# Lattice parameter a and density across crystals with the rock-salt structure

Below you'll find 10 crystals with the rock-salt structure with their lattice parameter a and density. These are calculated values. The method was PBE, run in VASP 6.6.1. The mean atomic mass is simply taken from the composition.

<table>
<tr><th>crystal</th><th>a (Å)</th><th>mean atomic mass (u)</th><th>density (g/cm³)</th></tr>
<tr><td>CaSc</td><td>6.48</td><td>42.5</td><td>2.1</td></tr>
<tr><td>AlCl</td><td>6.09</td><td>31.2</td><td>1.8</td></tr>
<tr><td>AgBi</td><td>5.96</td><td>158.4</td><td>9.9</td></tr>
<tr><td>ErOs</td><td>5.57</td><td>178.7</td><td>13.8</td></tr>
<tr><td>ZrCu</td><td>5.37</td><td>77.4</td><td>6.6</td></tr>
<tr><td>PtAs</td><td>5.24</td><td>135.0</td><td>12.5</td></tr>
<tr><td>TlB</td><td>5.18</td><td>107.6</td><td>10.3</td></tr>
<tr><td>GaMo</td><td>5.13</td><td>82.8</td><td>8.2</td></tr>
<tr><td>HfC</td><td>4.65</td><td>95.3</td><td>12.6</td></tr>
<tr><td>PtC</td><td>4.47</td><td>103.5</td><td>15.4</td></tr>
</table>

Lattice parameter a and density mostly move in opposite directions. Where the lattice parameter a is larger, the density is usually lower. ErOs is one case that doesn't fit. Its lattice parameter a of 5.57 Å is larger than the 5.13 Å of GaMo. Its density of 13.8 g/cm³ is higher than the 8.2 g/cm³ of GaMo. CaSc has the largest lattice parameter a in the table, at 6.48 Å. PtC has the smallest, at 4.47 Å.

Measured volumes are usually slightly smaller than those from PBE. So the densities here are probably slightly too low.